The table lists the ionisation energy, minimum direct gap and electron affinity of 13 sheets that contain sulfur, as calculated with PBE in GPAW. The geometries used here come from a relaxation carried out beforehand with PBE+D3(BJ).

| crystal | form | ionisation energy (eV) | minimum direct gap (eV) | electron affinity (eV) |
|---|---|---|---|---|
| Hf3TiSe7S | 2 layers | 5.5 | 0.31 | 5.23 |
| HfTiS4 | 2 layers | 6.0 | 0.33 | 5.70 |
| Hf3Se2S4 | 2 layers | 5.9 | 0.84 | 5.21 |
| HfSnS4 | single layer | 6.5 | 0.94 | 6.28 |
| Sb2S3 | 2 layers | 5.7 | 1.01 | 4.70 |
| PtSnS4 | 3 layers | 6.0 | 1.32 | 4.91 |
| PtS2 | parallel, S over Pt | 5.9 | 1.44 | 4.71 |
| ZrS2 | parallel, S over a deeper S | 6.3 | 1.50 | 5.45 |
| ZrHf2S6 | single layer | 6.4 | 1.72 | 5.20 |
| SnS2 | single layer | 6.8 | 1.84 | 5.19 |
| Cu2WS4 | 3 layers | 5.7 | 1.87 | 4.22 |
| Ga3InSe2S2 | single layer | 5.8 | 2.05 | 3.79 |
| GaS | single layer | 6.3 | 2.77 | 3.74 |

The minimum direct gap broadly runs against the electron affinity: where the electron affinity is larger, the minimum direct gap is mostly smaller. One exception concerns ZrHf2S6 and Sb2S3. The electron affinity is larger for ZrHf2S6 (5.20 eV) than for Sb2S3 (4.70 eV), while the minimum direct gap of ZrHf2S6, at 1.72 eV, is larger than that of Sb2S3, at 1.01 eV. For Hf3Se2S4 and SnS2, the electron affinity is nearly equal (5.21 eV and 5.19 eV), while the minimum direct gap differs markedly (0.84 eV and 1.84 eV). The minimum direct gap ranges from 0.31 eV for Hf3TiSe7S to 2.77 eV for GaS.